### Point defects in crystals that contain potassium, computed maximum shift of a host atom and outward shift of the neighbours

The table lists maximum shift of a host atom and outward shift of the neighbours for 8 point defects in crystals that contain potassium. All values were calculated with SevenNet-0 in SevenNet.

| crystal | crystal structure | defect | max. shift of a host atom (Å) | mean outward shift of neighbours (Å) |
|---|---|---|---|---|
| KCl | Immm | Cl vacancy, −1% biaxial strain in the (110) plane, cell of 31 atoms | 0.17 | 0.147 |
| KLaHf2O6 | I-42m | La-on-Hf antisite, cell of 40 atoms | 0.28 | 0.188 |
| KAgMo2C2 | P-6m2 | Mo vacancy, cell of 23 atoms | 0.20 | 0.198 |
| K5ICl4 | R-3m | Cl vacancy (site 1 of 2), cell of 29 atoms | 0.28 | 0.246 |
| RbKAl2F8 | Cmmm | F vacancy (site 3 of 3), cell of 23 atoms | 0.21 | 0.208 |
| KNa4Cl5 | Immm | Cl vacancy (site 3 of 3), cell of 29 atoms | 0.27 | 0.146 |
| KZn2BBr2O3 | R32 | B vacancy, cell of 35 atoms | 0.11 | 0.068 |
| RbKMg2F6 | P4/mmm | K-on-Mg antisite, cell of 30 atoms | 0.30 | 0.259 |

The maximum shift of a host atom is largest for the K-on-Mg antisite in RbKMg2F6 (0.30 Å) and smallest for the B vacancy in KZn2BBr2O3 (0.11 Å). A larger maximum shift of a host atom mostly goes with a larger outward shift of the neighbours. The La-on-Hf antisite in KLaHf2O6 does not follow this. Its maximum shift of a host atom is larger than that of the F vacancy in RbKAl2F8, 0.28 Å against 0.21 Å. Yet its outward shift of the neighbours is smaller: 0.188 Å against 0.208 Å. The Cl vacancy in KNa4Cl5 and the Mo vacancy in KAgMo2C2 likewise do not follow the tendency. For the Cl vacancy in KNa4Cl5, the maximum shift of a host atom is 0.27 Å. For the Mo vacancy in KAgMo2C2, it is 0.20 Å. The outward shift of the neighbours is 0.146 Å for the Cl vacancy in KNa4Cl5 and 0.198 Å for the Mo vacancy in KAgMo2C2. So the Cl vacancy in KNa4Cl5 has the larger maximum shift of a host atom, but its outward shift of the neighbours is smaller.